The table lists the net spin moments per atom of 12 crystals of space group Cm, calculated with HSE06 in the unnamed plane-wave code. The crystal structures come from an earlier relaxation with PBEsol. Unlike the other columns, the mean atomic mass comes from the formula alone.

```
crystal	mean atomic mass (u)	net moment per atom (μB)
Cr5Te5S3	76	1.105
Cr5Te3S5	62	1.099
TaCrN2	65	0.838
Cs4Cr2S5	72	0.545
Cs4V2S5	72	0.364
CrW2MoN4	71	0.358
Hf5Cr2WN8	81	0.349
TiV2MoO8	31	0.333
TiNb2VO8	34	0.169
ZrTiV2O8	31	0.167
ZnCuSi2O6	28	0.100
Mn2PCl	44	0.000
```

Cr5Te5S3 has the largest net spin moment per atom, 1.105 μB, and Mn2PCl the smallest, 0.000 μB. Mean atomic mass and net spin moment per atom tend to rise together, with a higher mean atomic mass mostly paired with a larger net spin moment per atom.

Against this tendency, Hf5Cr2WN8 has a higher mean atomic mass than Cr5Te3S5 (81 u against 62 u) and yet a smaller net spin moment per atom (0.349 μB against 1.099 μB). Mn2PCl is a further exception: its mean atomic mass is higher than that of TiV2MoO8 (44 u against 31 u), yet its net spin moment per atom is smaller (0.000 μB against 0.333 μB). The mean net spin moment per atom is 0.716 μB among the 6 crystals that contain chromium and 0.189 μB among the rest.